**Computed formation energy, density and minimum direct gap for selected crystals of space group Pm**

We calculated the formation energy, density and minimum direct gap for 7 crystals of space group Pm with PBEsol in VASP. The results are given in the table.

| crystal | formation energy (eV/atom) | density (g/cm³) | minimum direct gap (eV) |
|---|---|---|---|
| Si3Pb3N8 | 0.0337 | 6.996 | 0.187 |
| AlIn3N4 | -0.3518 | 6.292 | 0.359 |
| Mg3Cd5O8 | -1.6398 | 5.463 | 0.549 |
| Cd3HgS4 | -0.5067 | 5.532 | 0.605 |
| Mg3Zn4CdO8 | -1.8594 | 4.825 | 0.854 |
| Zr2HfPb3O9 | -2.5976 | 8.700 | 2.808 |
| ZrTi3O8 | -3.1631 | 2.865 | 3.155 |

When the crystals were compared by minimum direct gap and by formation energy, a larger minimum direct gap was mostly matched by a lower formation energy. This did not hold for Cd3HgS4 and Mg3Cd5O8. Although the minimum direct gap was larger for Cd3HgS4 (0.605 eV) than for Mg3Cd5O8 (0.549 eV), the formation energy of Cd3HgS4 (-0.5067 eV/atom) was higher than that of Mg3Cd5O8 (-1.6398 eV/atom).

Reading down the column, we found the largest minimum direct gap for ZrTi3O8 (3.155 eV) and the smallest minimum direct gap for Si3Pb3N8 (0.187 eV). For the 4 entries that contain oxygen, the mean minimum direct gap came to 1.841 eV, whereas the other entries gave 0.384 eV.